Listed below are the band gaps of 15 crystals of space group Imm2. The numbers come from calculations with HSE03 as the method and VASP as the code. Lattice and atomic positions were taken from an earlier relaxation carried out with PBEsol. The mean atomic mass is given for reference and is obtained from the formula alone.

```
crystal     band gap (eV)  mean atomic mass (u)
CsRbO2              3.007                    63
Mg2Zn3Te5           2.345                    88
YScInN3             2.052                    48
Mg2Cd3Te5           2.020                   102
Zn5TeSe2S2          1.962                    68
YScGaN3             1.813                    41
Ga3As2P             1.676                    65
YScAlN3             1.358                    34
Al3Sb2P             1.346                    59
Mg2Hg3Te5           0.942                   129
AlB2P3              0.892                    24
Ga3Sb2P             0.811                    81
AlB2AsP2            0.745                    31
In3SbAsP            0.371                    95
In3As2N             0.000                    85
```

The mean atomic mass and the band gap show no clear relation in this table. For the 4 crystals that contain arsenic, the band gap averages 0.698 eV. The others average 1.686 eV.